The following table holds the electron affinity and band gap of 6 single layers. Each value was obtained from an HSE06 calculation in VASP. A separate relaxation with PBEsol supplied the crystal structures.

```
crystal     electron affinity (eV)  band gap (eV)
GeI2                         3.417           2.80
GeP                          3.625           2.38
NbReWMoS8                    4.313           1.69
MoS3                         5.600           0.94
ZrTiSn2Se8                   5.305           1.03
GePb3I8                      3.597           3.06
```

Where the band gap is larger, the electron affinity is usually smaller. One exception is GePb3I8. Its band gap of 3.06 eV exceeds the 2.80 eV of GeI2, but its electron affinity (3.597 eV) is larger than that of GeI2 (3.417 eV). Averaged over the 3 crystals that contain germanium, the band gap is 2.75 eV. For the remaining crystals the mean is 1.22 eV. At 3.06 eV, the band gap of GePb3I8 is the largest in the table. At the other end stands MoS3, with 0.94 eV.